Defect formation energy and maximum shift of a host atom of selected hydrogen interstitials in crystals that contain phosphorus

Using SevenNet at the SevenNet-0 level, the defect formation energy and maximum shift of a host atom were obtained for 7 hydrogen interstitials in crystals that contain phosphorus. They are listed below.

```
crystal      crystal structure                            defect  defect formation energy (eV)  max. shift of a host atom (Å)
GaAlP2                    P3m1  H interstitial, cell of 37 atoms                          0.63                          0.437
TaWMo4P6                  Pmm2  H interstitial, cell of 25 atoms                          0.98                          0.169
SnP                  rock salt  H interstitial, cell of 33 atoms                          0.91                          0.310
GaInSbP                 P222_1  H interstitial, cell of 33 atoms                          0.57                          0.571
Ga2InP3                   P3m1  H interstitial, cell of 25 atoms                          0.71                          0.252
GaP                       R-3m  H interstitial, cell of 29 atoms                          0.72                          0.419
Al2Ga3As3P2                R3m  H interstitial, cell of 31 atoms                          0.74                          0.411
```

The H interstitial in GaInSbP has the largest maximum shift of a host atom in the table (0.571 Å) and the H interstitial in TaWMo4P6 the smallest (0.169 Å). On the whole, the maximum shift of a host atom is smaller where the defect formation energy is higher.

The tendency does not hold for the H interstitial in Al2Ga3As3P2 and the H interstitial in Ga2InP3. Although the H interstitial in Al2Ga3As3P2 has the higher defect formation energy of the two (0.74 eV, 0.71 eV), its maximum shift of a host atom of 0.411 Å is larger than the 0.252 Å of the H interstitial in Ga2InP3. A similar defect formation energy need not mean a similar maximum shift of a host atom: the H interstitial in Ga2InP3 and the H interstitial in GaP have defect formation energies of 0.71 eV and 0.72 eV but maximum shifts of a host atom of 0.252 Å and 0.419 Å. The defects carry no charge, and the atoms added or removed are exchanged with the pure elements.